For this sheet I ran PBEsol calculations in VASP on 18 crystals that contain silicon. The table gives the resulting bulk modulus, mean nearest-neighbour distance and maximum zone-centre phonon frequency without LO shift.

```
crystal	structure	bulk modulus (GPa)	mean nearest-neighbour distance (Å)	max. phonon at Γ, no LO shift (cm⁻¹)
LuScSi2O7	C2	160	1.73	1097.4
ZrSiO4	I-4m2	202	1.83	781.2
SiGe2SnO8	Cmmm	229	1.86	832.7
CdMoSiO6	P312	141	1.86	781.5
Si5SnC6	P31m	206	1.91	861.5
ZrSiGe4N8	R3m	229	1.93	940.2
Si3SnC4	P-43m	196	1.94	786.5
Co3NiSi3Ge	R3	218	2.32	420.8
Ni2PtSi4	R-3m	180	2.34	383.8
NiRuSiGe	Pmn2_1	195	2.36	475.8
Si9Sn	I-4m2	86	2.38	491.3
Si2GeSn	P-4m2	70	2.47	373.5
LiAlSi	half-Heusler	66	2.55	372.0
WSiAs	P4/nmm	186	2.56	453.3
TiSi	Cmmm	144	2.62	364.9
ZrPtSi	half-Heusler	169	2.63	265.9
ScTiSi	P4/nmm	109	2.71	327.1
LuIn2Si	P4/mmm	75	2.98	203.1
```

The maximum zone-centre phonon frequency without LO shift and the mean nearest-neighbour distance tend to move in opposite directions: where the maximum zone-centre phonon frequency without LO shift is higher, the mean nearest-neighbour distance is mostly smaller. The tendency does not hold for ZrSiGe4N8 and ZrSiO4: although the maximum zone-centre phonon frequency without LO shift of ZrSiGe4N8 (940.2 cm⁻¹) is higher than that of ZrSiO4 (781.2 cm⁻¹), the mean nearest-neighbour distance of ZrSiGe4N8 (1.93 Å) is larger than that of ZrSiO4 (1.83 Å). Among these crystals, the maximum zone-centre phonon frequency without LO shift of LuScSi2O7 is highest, at 1097.4 cm⁻¹, while that of LuIn2Si is lowest, at 203.1 cm⁻¹. Split into two groups, the table gives a mean maximum zone-centre phonon frequency without LO shift of 873.2 cm⁻¹ for the 4 crystals that contain oxygen and 480.0 cm⁻¹ for all others.